## Sheets that contain bromine: electron affinity, minimum direct gap and ionisation energy

Please find below the electron affinity, minimum direct gap and ionisation energy of 8 sheets that contain bromine, which I calculated with HSE06@PBE in GPAW. All structures had first been relaxed with PBE+D3(BJ), and the calculations were made on those.

| crystal | form | electron affinity (eV) | minimum direct gap (eV) | ionisation energy (eV) |
|---|---|---|---|---|
| LiBiBr4 | 2 layers | 4.216 | 3.5 | 7.490 |
| MgBr2 | 3 layers | 2.314 | 5.8 | 8.116 |
| MgZnBr4 | single layer | 3.258 | 4.8 | 7.977 |
| HfBrN | 3 layers | 3.453 | 3.3 | 6.784 |
| AuBr | 3 layers | 3.332 | 2.5 | 5.754 |
| Nb3Br8 | 2 layers | 4.011 | 0.3 | 4.314 |
| ZnGeBr6 | 2 layers | 5.317 | 2.4 | 7.740 |
| ZnCdBr4 | 2 layers | 3.622 | 4.2 | 7.829 |

There is a general tendency for the minimum direct gap to be larger where the ionisation energy is higher. For ZnGeBr6 and HfBrN the tendency is reversed. The ionisation energy is 7.740 eV for ZnGeBr6 and 6.784 eV for HfBrN, while the minimum direct gap is 2.4 eV and 3.3 eV, so that the minimum direct gap of ZnGeBr6 is smaller despite its higher ionisation energy. The mean ionisation energy is 7.849 eV for the 3 crystals that contain zinc, against 6.492 eV for the rest.